# Properties of crystals of four elements: minimum optical phonon frequency, maximum zone-centre phonon frequency without LO shift and mean nearest-neighbour distance

The table lists the minimum optical phonon frequency, maximum zone-centre phonon frequency without LO shift and mean nearest-neighbour distance of 12 crystals of four elements, as calculated with MACE-MPA-0 in MACE.

```
crystal	min. optical phonon at Γ (cm⁻¹)	max. phonon at Γ, no LO shift (cm⁻¹)	mean nearest-neighbour distance (Å)
CaZrSO2 (P4/mmm)	-231.4	471.05	2.341
TiTaAl3Co3 (Pmm2)	41.3	388.73	2.562
Nd2HgGeO6 (P4/mmm)	-283.5	792.64	2.125
LaSc2FeO6 (I-42m)	-238.3	775.76	2.109
Lu2TiAlO6 (I4/m)	-209.4	764.57	1.962
BaSrGa2As2 (Pm)	59.1	178.24	2.835
Al3NiCuPt (P3m1)	78.2	316.14	2.537
CdHgAsCl (P3m1)	-27.2	194.84	2.628
LaLuY2O6 (Cm)	68.8	561.56	2.259
ZrIr2MoSi2 (Pmn2_1)	79.0	355.05	2.502
ZnSiH2O4 (Pm)	143.3	2713.05	1.372
Sr2YRuO6 (R-3)	38.8	728.75	2.121
```

Where the mean nearest-neighbour distance is larger, the maximum zone-centre phonon frequency without LO shift is usually lower. Not all crystals follow this pattern. For Nd2HgGeO6, the mean nearest-neighbour distance is 2.125 Å and thus larger than the 1.962 Å of Lu2TiAlO6, while the maximum zone-centre phonon frequency without LO shift of Nd2HgGeO6 (792.64 cm⁻¹) is higher than that of Lu2TiAlO6 (764.57 cm⁻¹). BaSrGa2As2 shows the largest mean nearest-neighbour distance of the table and ZnSiH2O4 the smallest. Imaginary phonon frequencies are listed as negative values in the table. Where such values occur, the structure is not stable in the given form. Calculations of this kind leave open whether all of these crystals can be made, and some of them exist only on paper.